## Crystals of space group P-31m: Young's modulus and bulk modulus

This table brings together 13 crystals of space group P-31m and reports their Young's modulus and bulk modulus, which we compute with MACE-MPA-0 in MACE. Unlike the other columns, the mean atomic mass needs no calculation, since the formula fixes it.

```
crystal         Young's modulus (GPa)  mean atomic mass (u)  bulk modulus (GPa)
Ti2CrMo3N6                     449.07                  43.3               371.7
Ni2Ir7                         447.92                 162.5               353.0
Ta2C                           311.98                 124.6               295.6
Cr2N                           291.45                  39.3               265.0
Ni2Rh7                         322.78                  93.1               260.9
Zr6C5N                         354.98                  51.8               227.6
Al5InAg6O12                    170.14                  45.4               151.6
AlGa2In3Cu6O12                 118.57                  45.2               129.1
AlGaIn2O4                      165.74                  48.8               129.0
Al2GaIn3Cu6O12                 117.14                  43.4               128.9
Zr4Al2CO                       169.92                  55.9               122.6
CdCu2SnO4                       81.68                  52.8               104.6
AuPdSn2                         58.81                 135.2                81.6
```

- Of all entries, Ti2CrMo3N6 shows the highest Young's modulus (449.07 GPa), while AuPdSn2 shows the lowest (58.81 GPa).
- As a rule, the crystals with the higher Young's modulus also show the higher bulk modulus.
- One exception involves Zr6C5N and Ta2C. Although Zr6C5N has the higher Young's modulus, with 354.98 GPa against 311.98 GPa, its bulk modulus of 227.6 GPa is lower than that of Ta2C, 295.6 GPa.
- We also find the reverse behaviour for Zr4Al2CO and AlGa2In3Cu6O12: the Young's modulus of Zr4Al2CO (169.92 GPa) is higher than that of AlGa2In3Cu6O12 (118.57 GPa), but the bulk modulus of Zr4Al2CO (122.6 GPa) is lower than that of AlGa2In3Cu6O12 (129.1 GPa).
- Averaged over the 6 crystals that contain oxygen, the Young's modulus comes to 137.20 GPa, compared with 319.57 GPa for the rest.